This page collects the Fermi velocity and density of 7 crystals that contain boron, as calculated with LDA in SIESTA 5.4.2. Measured volumes are usually slightly larger than those from LDA, so the densities here are likely to be slightly high.

| crystal | mean Fermi velocity (×10⁵ m/s) | density (g/cm³) |
|---|---|---|
| B2SbN (P3m1) | 4.15 | 5.6 |
| BS (NiAs type) | 10.72 | 3.4 |
| InBBi2 (R3m) | 6.95 | 8.6 |
| InBSbN (Cm) | 6.99 | 6.2 |
| ZrB (rock salt) | 6.54 | 6.0 |
| BSbP2 (P-4m2) | 7.89 | 4.6 |
| AlBAsN (Pmm2) | 8.42 | 4.4 |

There is a general tendency here: where the Fermi velocity is higher, the density is usually lower. This does not hold for InBBi2 and B2SbN. The Fermi velocity of InBBi2 is higher (6.95 ×10⁵ m/s against 4.15 ×10⁵ m/s), but its density of 8.6 g/cm³ is higher than the 5.6 g/cm³ of B2SbN. The Fermi velocity of InBBi2 and of InBSbN is nearly identical, at 6.95 ×10⁵ m/s and 6.99 ×10⁵ m/s, yet the density is 8.6 g/cm³ for InBBi2 and 6.2 g/cm³ for InBSbN.